Numerical results for crystals of two elements: mean nearest-neighbour distance, density and density of states near the Fermi level

For 9 crystals of two elements, the mean nearest-neighbour distance, density and density of states near the Fermi level were calculated with TPSS, using VASP, and are listed below. The mean atomic mass is taken from the formula, not calculated.

| crystal | mean nearest-neighbour distance (Å) | density (g/cm³) | mean atomic mass (u) | DOS within 0.2 eV of the Fermi level (states/eV per atom) |
|---|---|---|---|---|
| YB6 (Pm-3m) | 1.8219 | 3.73 | 22 | 0.1 |
| CrN (WC type) | 2.0163 | 6.83 | 33 | 0.7 |
| Ti6O (P-31m) | 2.0881 | 4.79 | 43 | 0.7 |
| TiN (rock salt) | 2.1233 | 5.37 | 31 | 0.4 |
| TiN (WC type) | 2.1507 | 5.23 | 31 | 0.7 |
| TaB (rock salt) | 2.2914 | 13.23 | 96 | 0.2 |
| Ta3Mo2 (Fmmm) | 2.7384 | 14.40 | 147 | 0.8 |
| CeHf (R-3m) | 3.2074 | 10.92 | 159 | 2.4 |
| LaSb (rock salt) | 3.2663 | 6.21 | 130 | 0.1 |

The mean atomic mass and the mean nearest-neighbour distance tend to rise together: where the mean atomic mass is higher, the mean nearest-neighbour distance is mostly larger as well. The tendency does not hold for Ti6O compared with TiN (WC type). Although the mean atomic mass of Ti6O is higher, at 43 u against 31 u, its mean nearest-neighbour distance of 2.0881 Å is smaller than the 2.1507 Å of TiN (WC type). The mean nearest-neighbour distance is largest for LaSb, at 3.2663 Å, and smallest for YB6, at 1.8219 Å.